In this section I turn to 13 films with (001) faces that contain silicon. Their density of states near the Fermi level and work function, as listed below, come from calculations with PBEsol that I carried out in GPAW.

| crystal | crystal structure | film | DOS within 0.2 eV of the Fermi level (states/eV per atom) | work function (eV) |
|---|---|---|---|---|
| LiAlSi(001) | P4/nmm | 13.2 Å | 0.17 | 3.11 |
| Sr5Si8Ge2(001) | – | 8 Å, Ge at the surface | 0.64 | 3.63 |
| Si2C(001) | Fd-3m | 6.1 Å | 0.36 | 3.86 |
| HfSi(001) | – | 8 Å, Hf at the surface | 0.79 | 4.10 |
| NiSi(001) | – | 11 Å, Ni at the surface | 0.37 | 4.47 |
| MoSi2(001) | I4/mmm | 15.6 Å | 0.27 | 4.50 |
| CrFeSi2(001) | P2_1 | 13.5 Å | 0.78 | 4.72 |
| HfTiSi4(001) | P2/c | 12.1 Å | 0.48 | 4.72 |
| Ni3PdSi4(001) | – | 9 Å, Pd at the surface | 0.31 | 4.74 |
| Co2Si(001) | Pnma | 13.9 Å | 0.98 | 4.74 |
| CoNi2Si6(001) | Immm | 11.3 Å | 0.21 | 4.91 |
| Co2PtSi6(001) | Immm | 17.1 Å | 0.38 | 4.97 |
| TiRu2SiGe2(001) | – | 12 Å, Si at the surface | 0.48 | 5.03 |

Of the crystals in the table, TiRu2SiGe2(001) has the largest work function, 5.03 eV, and LiAlSi(001) the smallest, 3.11 eV. I can see no clear relation between density of states near the Fermi level and work function in this table. If I take only the 3 crystals that contain cobalt, the mean work function comes to 4.87 eV. The remaining crystals give a mean of 4.29 eV.